## Crystals that contain aluminium: formation energy and volume per atom

The formation energy and volume per atom of 13 crystals that contain aluminium were computed at the PET-OMAD-S level with UPET. The table below collects the results. The mean atomic mass was not a result of the calculations. It followed directly from the formula.

```
crystal        structure  formation energy (eV/atom)  mean atomic mass (u)  volume per atom (Å³)
Al5GaN6             C2/m                      -1.182                 24.06                  8.48
VAlC2               P3m1                       0.151                 25.49                 10.41
AlP            rock salt                      -0.367                 28.98                 15.88
GaAlN2              Ima2                      -1.040                 31.18                 10.93
V2AlC           P6_3/mmc                      -0.583                 35.22                 11.67
AlGa2As2N          I-4m2                      -0.207                 55.05                 18.39
GaAlAs2               Pm                      -0.365                 61.64                 22.83
Ga3AlAs4             R3m                      -0.340                 66.98                 22.77
AlGa3Sb3P             Cm                      -0.166                 79.05                 26.27
Al2In2Sb3As         Amm2                      -0.126                 90.48                 30.04
AlGaIn6Sb4As4         Pm                      -0.140                 98.27                 29.89
Al4GaIn5Sb10          Pm                      -0.083                 98.47                 31.71
TaAl              P4/mmm                      -0.228                103.97                 16.31
```

At 31.71 Å³, Al4GaIn5Sb10 showed the largest volume per atom of the table. Al5GaN6 showed the smallest volume per atom, at 8.48 Å³. Crystals with a larger volume per atom mostly had a higher mean atomic mass as well. One exception was AlGa3Sb3P: its volume per atom was larger than that of TaAl (26.27 Å³ against 16.31 Å³), yet its mean atomic mass was lower (79.05 u against 103.97 u). The mean volume per atom was 29.48 Å³ for the 4 crystals that contain antimony, and 15.30 Å³ for the rest.